Films with (10-10) faces: electron affinity, band gap and ionisation energy

Given: the electron affinity, band gap and ionisation energy of 6 films with (10-10) faces, as calculated with r2SCAN+D4 in VASP. The geometries come from an earlier relaxation with another method, PBEsol.

| crystal | crystal structure | film | electron affinity (eV) | band gap (eV) | ionisation energy (eV) |
|---|---|---|---|---|---|
| C(10-10) | P6_3/mmc | 8.7 Å, H-capped | 0.49 | 2.595 | 3.08 |
| GaN(10-10) | wurtzite | 5.5 Å | 3.68 | 2.259 | 5.94 |
| Sr2MgH6(10-10) | P-3m1 | 18.7 Å | 0.78 | 2.246 | 3.02 |
| CdTe(10-10) | wurtzite | 15.9 Å | 3.83 | 1.645 | 5.48 |
| HgTe(10-10) | wurtzite | 8.0 Å | 4.11 | 0.926 | 5.04 |
| Mg2ZnO3(10-10) | P-3m1 | 10.4 Å | 3.67 | 0.353 | 4.02 |

The largest electron affinity belongs to HgTe(10-10), at 4.11 eV, and the smallest electron affinity to C(10-10), at 0.49 eV. Crystals with a higher ionisation energy mostly have a larger electron affinity. GaN(10-10) and HgTe(10-10) go against it. Although the ionisation energy of GaN(10-10) (5.94 eV) is higher than that of HgTe(10-10) (5.04 eV), its electron affinity (3.68 eV) is smaller than the 4.11 eV of HgTe(10-10).